## A survey of films that contain gallium: computed ionisation energy, minimum direct gap and electron affinity

Calculations with VASP at the r2SCAN level supply the ionisation energy, minimum direct gap and electron affinity of the 14 films that contain gallium assembled in the table. All crystals were first relaxed at the PBE level, and these structures were then used throughout.

| crystal | crystal structure | film | ionisation energy (eV) | minimum direct gap (eV) | electron affinity (eV) |
|---|---|---|---|---|---|
| Ga5As3P2(11-20) | R3m | 6.0 Å | 5.4 | 0.88 | 4.8 |
| Ga5Sb2As3(110) | – | 10 Å, Sb at the surface | 4.7 | 0.92 | 4.1 |
| GaInSb2(11-20) | R3m | 9.1 Å | 4.8 | 1.02 | 4.0 |
| Sc2Al5Ga3N10(11-20) | – | 8 Å, Sc at the surface | 4.5 | 2.68 | 1.8 |
| GaIn2Sb2As(010) | Imm2 | 6.7 Å | 4.8 | 0.47 | 4.6 |
| AlGaSbAs(11-20) | P3m1 | 8.4 Å | 5.2 | 1.70 | 4.0 |
| Al5Ga3B2N10(11-20) | – | 8 Å, B at the surface | 5.5 | 2.54 | 3.0 |
| Al2GaSb2As(11-20) | P3m1 | 8.6 Å | 5.1 | 1.43 | 4.0 |
| Ga5Sb2As2P(100) | Imm2 | 8.3 Å | 5.1 | 1.22 | 3.9 |
| GaInAsN(11-20) | P3m1 | 7.4 Å | 4.9 | 0.59 | 4.5 |
| GaP(110) | zinc blende | 7.8 Å | 5.6 | 2.16 | 4.1 |
| AlGa2SbAs2(100) | I-4m2 | 8.4 Å | 5.0 | 1.06 | 4.0 |
| GaInN2(010) | Cm | 6.8 Å | 5.7 | 1.14 | 4.6 |
| Al2GaAs3(100) | – | 8 Å, As at the surface | 5.5 | 1.91 | 4.1 |

GaIn2Sb2As(010) has the smallest minimum direct gap in the table, 0.47 eV, whereas that of Sc2Al5Ga3N10(11-20), 2.68 eV, is the largest. The data suggest that the minimum direct gap is generally smaller in crystals whose electron affinity is larger. One departure from the trend concerns GaP(110) and Ga5Sb2As2P(100). Although the electron affinity of GaP(110) is larger, at 4.1 eV compared with 3.9 eV, its minimum direct gap is larger, 2.16 eV against 1.22 eV. Those 4 crystals in the table that contain indium show a mean minimum direct gap of 0.80 eV, the rest one of 1.65 eV.